# Calculated effective electron mass, band gap and density for crystals that contain germanium

We calculated the effective electron mass, band gap and density of 13 crystals that contain germanium with PBE+D3. The calculations were run in SIESTA, and the results are collected in the table below.

```
crystal        structure  electron mass (mₑ)  band gap (eV)  density (g/cm³)
MgZnSiGeO6            R3                0.32           3.31              4.9
Mg2SiGeN4             Pc                0.29           3.30              3.7
Li4Cd2SiGeO8          C2                0.44           2.60              4.1
Li2CdGeO4         C222_1                0.40           2.40              4.3
ZnGeN2            Pna2_1                0.17           1.78              5.9
Ge3N4              Fd-3m                0.17           1.71              6.3
SiGe2SnO8             P2                0.22           1.57              5.9
ZnGeP2            Pna2_1                0.35           1.00              4.1
BeGeAsP       I2_12_12_1                0.33           0.75              4.1
Si3GeAs4O2            P1                0.32           0.69              4.0
SiGeAs2O            P2_1                0.31           0.60              4.3
Ge2As2O           Cmc2_1                0.27           0.45              4.8
SiGe3As4O2            P1                0.27           0.45              4.5
```

The density ranges from 3.7 g/cm³ for Mg2SiGeN4 to 6.3 g/cm³ for Ge3N4. The effective electron mass and the density tend to run in opposite directions here. Where the effective electron mass is larger, the density is mostly lower. One exception is Li2CdGeO4. Its effective electron mass is larger than that of Mg2SiGeN4 (0.40 mₑ against 0.29 mₑ), yet its density is higher (4.3 g/cm³ against 3.7 g/cm³). Of the crystals listed, 3 contain nitrogen. Their mean density is 5.3 g/cm³, while that of the others is 4.5 g/cm³.